Here are calculated mean nearest-neighbour distance and elastic constant C12 for 15 crystals of space group P3m1. The calculations were done with MACE-MPA-0+D3(BJ) in MACE 0.3.16.

```
crystal         mean nearest-neighbour distance (Å)  C12 (GPa)
Al4Se3S                                        2.41      34.95
GaBP2                                          2.06      63.05
GaIn3Te2SeS                                    2.66      17.66
Zn3Cd3Se5S                                     2.49      45.38
LaLuO3                                         2.27     159.65
Ge2SeS3                                        2.44      57.38
LaYS3                                          2.78      69.88
TiPtS4                                         2.40      54.80
Zr2Hf3Se7S3                                    2.63      18.03
La2LuYO6                                       2.30     148.66
CaZn2O3                                        2.03      90.92
Sn4SeS7                                        2.58      45.83
Al6In2Te2Se3S3                                 2.52      22.54
Sn5SeS9                                        2.58      45.45
LaScO3                                         2.19     149.57
```

Elastic constant C12 ranges from 17.66 GPa for GaIn3Te2SeS up to 159.65 GPa for LaLuO3. On the whole, mean nearest-neighbour distance falls as elastic constant C12 rises in this table, with some exceptions. LaYS3 does not fit the trend. Compared with Al4Se3S, its elastic constant C12 is higher (69.88 GPa against 34.95 GPa), while its mean nearest-neighbour distance is larger (2.78 Å against 2.41 Å). Averaged over the 4 crystals that contain oxygen, the elastic constant C12 is 137.20 GPa, against 43.18 GPa for the rest.